**Calculated band gap, ionisation energy and electron affinity of films that contain oxygen**

Below are 14 films that contain oxygen with their band gap, ionisation energy and electron affinity, each calculated with r2SCAN+D3(BJ) using the unnamed plane-wave code. A separate method, r2SCAN, supplies the relaxed crystal structures used here.

| crystal | crystal structure | film | band gap (eV) | ionisation energy (eV) | electron affinity (eV) |
|---|---|---|---|---|---|
| Nb2Cu3O8(001) | P-1 | 5.8 Å | 0.50 | 6.61 | 6.113 |
| Sr2GaSbO6(100) | I4/m | 11.0 Å | 1.59 | 6.25 | 4.660 |
| CdSnO3(11-20) | R-3 | 11.0 Å | 1.61 | 7.05 | 5.433 |
| Zn2CuAs2O8(001) | P-1 | 6.3 Å | 1.68 | 7.84 | 6.158 |
| Ga2O3(001) | C2/m | 11.3 Å | 1.78 | 7.07 | 5.297 |
| Sr2HfSiO6(110) | Fm-3m | 5.5 Å | 2.02 | 4.86 | 2.836 |
| Al2Ga2GeO8(001) | C2/m | 15.2 Å | 2.15 | 6.99 | 4.843 |
| SrBiClO2(100) | Cmcm | 5.7 Å | 2.86 | 6.37 | 3.514 |
| LuGaO3(11-20) | R3c | 8.1 Å | 3.10 | 6.65 | 3.557 |
| NbAlO4(010) | Pbcn | 16.9 Å | 3.10 | 7.08 | 3.975 |
| SrBiIO2(100) | Cmcm | 5.9 Å | 3.14 | 6.56 | 3.419 |
| KSbO3(10-11) | R-3 | 4.5 Å | 3.18 | 5.93 | 2.748 |
| La3LuO6(010) | Cm | 7.7 Å | 3.24 | 4.22 | 0.986 |
| ZrTiO4(110) | C2/m | 11.0 Å | 3.69 | 7.33 | 3.645 |

In most pairs of crystals, the one with the larger electron affinity has the smaller band gap. One exception involves ZrTiO4(110) and Sr2HfSiO6(110). The electron affinity of ZrTiO4(110) (3.645 eV) exceeds that of Sr2HfSiO6(110) (2.836 eV), while its band gap (3.69 eV) is larger than that of Sr2HfSiO6(110) (2.02 eV).

Another exception appears with Sr2GaSbO6(100) and Zn2CuAs2O8(001). Although Zn2CuAs2O8(001) has the larger electron affinity, 6.158 eV compared with 4.660 eV for Sr2GaSbO6(100), its band gap of 1.68 eV is larger than that of Sr2GaSbO6(100), which is 1.59 eV. No crystal here exceeds Zn2CuAs2O8(001) in electron affinity (6.158 eV), and none falls below La3LuO6(010) (0.986 eV).